Below are the band gap, density and mean nearest-neighbour distance of 16 crystals that contain gallium. They come from r2SCAN+rVV10 calculations in VASP. The mean atomic mass is not a calculated result. It follows from the formula.

```json
[
  {"crystal": "AlGa2B3P3N3", "structure": "P-62m", "mean atomic mass (u)": 27.8, "band gap (eV)": 0.53, "density (g/cm³)": 3.06, "mean nearest-neighbour distance (Å)": 1.8265},
  {"crystal": "GaN", "structure": "Fmm2", "mean atomic mass (u)": 41.9, "band gap (eV)": 1.19, "density (g/cm³)": 5.35, "mean nearest-neighbour distance (Å)": 1.8491},
  {"crystal": "AlGa2B3As3N3", "structure": "P-62m", "mean atomic mass (u)": 38.8, "band gap (eV)": 0.79, "density (g/cm³)": 4.03, "mean nearest-neighbour distance (Å)": 1.8782},
  {"crystal": "CaGa2C2", "structure": "P2/m", "mean atomic mass (u)": 40.7, "band gap (eV)": 0.00, "density (g/cm³)": 4.65, "mean nearest-neighbour distance (Å)": 2.1050},
  {"crystal": "ScGaN2", "structure": "R-3m", "mean atomic mass (u)": 35.7, "band gap (eV)": 1.83, "density (g/cm³)": 5.71, "mean nearest-neighbour distance (Å)": 2.1668},
  {"crystal": "GaP", "structure": "zinc blende", "mean atomic mass (u)": 50.3, "band gap (eV)": 1.79, "density (g/cm³)": 4.17, "mean nearest-neighbour distance (Å)": 2.3526},
  {"crystal": "Ga3InS4", "structure": "P3m1", "mean atomic mass (u)": 56.5, "band gap (eV)": 1.71, "density (g/cm³)": 4.14, "mean nearest-neighbour distance (Å)": 2.3800},
  {"crystal": "Ga3InAsP3", "structure": "P3m1", "mean atomic mass (u)": 61.5, "band gap (eV)": 1.06, "density (g/cm³)": 4.64, "mean nearest-neighbour distance (Å)": 2.3935},
  {"crystal": "AlGaSbP", "structure": "P3m1", "mean atomic mass (u)": 62.4, "band gap (eV)": 0.00, "density (g/cm³)": 4.22, "mean nearest-neighbour distance (Å)": 2.4476},
  {"crystal": "Al2Ga2Sb3P", "structure": "Cmm2", "mean atomic mass (u)": 73.7, "band gap (eV)": 0.47, "density (g/cm³)": 4.61, "mean nearest-neighbour distance (Å)": 2.5063},
  {"crystal": "GaIn3As4", "structure": "Pmm2", "mean atomic mass (u)": 89.2, "band gap (eV)": 0.21, "density (g/cm³)": 5.55, "mean nearest-neighbour distance (Å)": 2.5436},
  {"crystal": "GaInTe2", "structure": "P6_3mc", "mean atomic mass (u)": 109.9, "band gap (eV)": 0.47, "density (g/cm³)": 5.51, "mean nearest-neighbour distance (Å)": 2.6853},
  {"crystal": "GaPbTe", "structure": "R-3m", "mean atomic mass (u)": 134.8, "band gap (eV)": 0.00, "density (g/cm³)": 7.01, "mean nearest-neighbour distance (Å)": 2.7097},
  {"crystal": "Ga2Ge2Te5", "structure": "P-3m1", "mean atomic mass (u)": 102.5, "band gap (eV)": 0.00, "density (g/cm³)": 6.33, "mean nearest-neighbour distance (Å)": 2.8140},
  {"crystal": "GaInTe2", "structure": "R-3m", "mean atomic mass (u)": 109.9, "band gap (eV)": 0.00, "density (g/cm³)": 6.68, "mean nearest-neighbour distance (Å)": 2.9925},
  {"crystal": "Lu2MgGa", "structure": "Heusler", "mean atomic mass (u)": 111.0, "band gap (eV)": 0.00, "density (g/cm³)": 8.28, "mean nearest-neighbour distance (Å)": 3.0698}
]
```

The mean nearest-neighbour distance largely follows the mean atomic mass. Crystals with a higher mean atomic mass mostly show a larger mean nearest-neighbour distance. GaN and ScGaN2 go against this trend. The mean atomic mass of GaN is higher (41.9 u against 35.7 u). Yet its mean nearest-neighbour distance is smaller: 1.8491 Å against 2.1668 Å. Lu2MgGa has the largest mean nearest-neighbour distance, 3.0698 Å. AlGa2B3P3N3 has the smallest mean nearest-neighbour distance, 1.8265 Å.